### Calculated density and mean nearest-neighbour distance for crystals of space group P6_222

We ran PET-MAD-S 1.6 calculations in UPET 0.3.1 on 15 crystals of space group P6_222, and what you see in the table are the resulting density and mean nearest-neighbour distance. The mean atomic mass is set by the formula alone, and the calculations don't enter into it.

```
crystal  density (g/cm³)  mean atomic mass (u)  mean nearest-neighbour distance (Å)
BeF2                2.15                  15.7                               1.5447
SiO2                2.43                  20.0                               1.6089
GeO2                3.53                  34.9                               1.7289
TiO2                2.24                  26.6                               1.8083
WC2                13.17                  69.3                               2.1494
VSi2                4.79                  35.7                               2.4643
WSi2               10.02                  80.0                               2.5593
TaSi2               9.23                  79.0                               2.5651
NbSi2               5.70                  49.7                               2.5746
TaGe2              11.34                 108.7                               2.6568
NbGe2               8.17                  79.4                               2.6689
Mg2Cu               3.50                  37.4                               2.6756
WSn2               12.14                 140.4                               2.8925
MoPb2              12.77                 170.1                               2.9733
WPb2               14.93                 199.4                               2.9971
```

Now compare mean nearest-neighbour distance with mean atomic mass: crystals with a larger mean nearest-neighbour distance mostly have a higher mean atomic mass too. Not every crystal fits, though. Mg2Cu has a mean nearest-neighbour distance of 2.6756 Å against 2.5593 Å for WSi2, but its mean atomic mass, at 37.4 u, is lower than the 80.0 u of WSi2.